Crystals that contain tin: minimum direct gaps

The table below gives minimum direct gaps for 11 crystals that contain tin, calculated with PBE0@PBE using GPAW. All crystal structures were first relaxed with PBEsol, and the calculations were then done on those structures. The column with the mean atomic mass was not calculated. It is simply worked out from the chemical formula.

\begin{tabular}{lrrr}
\hline
crystal & structure & minimum direct gap (eV) & mean atomic mass (u) \\
\hline
Cs2GeSnI6 & P4/m & 1.30 & 121.9 \\
Cs2SnBr6 & Fm-3m & 3.13 & 96.0 \\
CdSnO3 & Pnma & 3.17 & 55.8 \\
HfSn3O8 & Amm2 & 3.99 & 55.2 \\
SiSn3O8 & C2 & 4.52 & 42.7 \\
BaCa2Sn3O9 & P4/mmm & 4.70 & 47.8 \\
ZrGe2SnO6 & Pm & 4.76 & 45.1 \\
SnO2 & P1 & 4.78 & 50.2 \\
Ga2SnO4 & Ama2 & 4.84 & 46.0 \\
Si2GeSnO8 & Immm & 5.14 & 31.3 \\
SnC3O8 & C2 & 5.62 & 23.6 \\
\hline
\end{tabular}

Across the table, a higher mean atomic mass tends to go with a smaller minimum direct gap. SnO2 and SiSn3O8 are an example where the tendency fails: the mean atomic mass of SnO2 is higher (50.2 u against 42.7 u), and still its minimum direct gap, 4.78 eV, is larger than the 4.52 eV found for SiSn3O8. SnC3O8 has the largest minimum direct gap in the table, at 5.62 eV. The smallest minimum direct gap belongs to Cs2GeSnI6, at 1.30 eV.